The table below lists the maximum zone-centre phonon frequency without LO shift and mean nearest-neighbour distance of 8 crystals that contain beryllium, all calculated with r2SCAN+D3(BJ) in VASP.

```
crystal  structure  max. phonon at Γ, no LO shift (cm⁻¹)  mean nearest-neighbour distance (Å)
BeCl2         Ibam                                 692.8                                2.026
BeS          P-3m1                                 593.0                                2.081
BeBr2         Ibam                                 598.2                                2.189
BeSe         P-3m1                                 514.6                                2.221
Be2AsI        P3m1                                 621.6                                2.254
BeI2          Ibam                                 499.5                                2.421
BeTe         P-3m1                                 479.5                                2.450
BeTe          R-3m                                 476.4                                2.450
```

- As a rule, though not a strict one, the maximum zone-centre phonon frequency without LO shift decreases as the mean nearest-neighbour distance increases.
- One departure concerns Be2AsI and BeS. With 2.254 Å, Be2AsI has a larger mean nearest-neighbour distance than BeS with 2.081 Å, but its maximum zone-centre phonon frequency without LO shift is higher: 621.6 cm⁻¹ compared with 593.0 cm⁻¹.
- In the series BeS 2.081 Å, BeSe 2.221 Å, BeTe (P-3m1) 2.450 Å, where only one element changes down its group, the mean nearest-neighbour distance increases step by step.